### Crystals that contain potassium: band gaps

The band gaps given here for 9 crystals that contain potassium are results of LDA calculations carried out with FLEUR. Prior to these calculations, the structures had been relaxed with PBE. Mean atomic masses are taken from the chemical formula and are not results of the calculations.

```
crystal           structure  mean atomic mass (u)  band gap (eV)
CsK3I2Br2            I4/mmm                  83.0          3.431
CsKBr2               P4/mmm                  83.0          3.454
KLuS2                  R-3m                  69.5          2.130
KBr               CsCl type                  59.5          3.477
KAgO           half-Heusler                  54.3          0.000
KTaO3      cubic perovskite                  53.6          2.012
KLaMgWO6              F-43m                  48.2          2.487
K3As               P6_3/mmc                  48.1          0.000
K2TaNbO6              Fm-3m                  44.8          1.702
```

- Despite almost equal values of band gap, 3.431 eV for CsK3I2Br2 and 3.477 eV for KBr, the mean atomic mass is 83.0 u for the one and 59.5 u for the other.
- Crystals with a larger band gap tend to have a higher mean atomic mass as well.
- An exception is KBr: its band gap is larger than that of CsK3I2Br2 (3.477 eV against 3.431 eV), yet its mean atomic mass is lower (59.5 u against 83.0 u).
- Crystals that contain bromine, 3 in number, have a mean band gap of 3.454 eV. For the others the mean is 1.389 eV.

Calculations with LDA usually underestimate band gaps compared with measurement.